Calculated values of Debye temperature and band gap are given below for 14 crystals of space group Cm. All calculations used PBE and were run in the unnamed code.

| crystal | elastic Debye temperature (K) | band gap (eV) |
|---|---|---|
| ZnHg2Te2S | 166.38 | 0.000 |
| AlGa3SbAs2P | 329.83 | 0.253 |
| Ge3PbTeSe3 | 166.69 | 0.347 |
| Al6Sb3AsP2 | 349.85 | 0.376 |
| Al6Sb3As2P | 335.77 | 0.383 |
| Al3Ga3Sb2As4 | 315.83 | 0.459 |
| Sc2Sn2Te5 | 204.58 | 0.531 |
| Ca2Be4AsP3 | 572.73 | 0.659 |
| YInB2N4 | 381.04 | 0.686 |
| Ga2AsP | 370.72 | 0.810 |
| Al4SbAs2P | 375.22 | 0.963 |
| Al2Ga3InN6 | 612.12 | 1.665 |
| ScAl3In2N6 | 546.23 | 1.678 |
| ScGa2N3 | 532.56 | 2.036 |

A higher Debye temperature tends to go with a larger band gap, although not in every case. Al6Sb3AsP2 and Sc2Sn2Te5 are an exception: the Debye temperature of Al6Sb3AsP2 is higher (349.85 K against 204.58 K), but its band gap of 0.376 eV is smaller than that of Sc2Sn2Te5 (0.531 eV). Another departure from the trend is seen with Ca2Be4AsP3 and Al4SbAs2P. The Debye temperature of Ca2Be4AsP3 is higher than that of Al4SbAs2P (572.73 K against 375.22 K), but the band gap of Ca2Be4AsP3 is smaller, at 0.659 eV compared with 0.963 eV. For Debye temperature, the extremes are Al2Ga3InN6 at 612.12 K and ZnHg2Te2S at 166.38 K, the former being the highest and the latter the lowest in the table.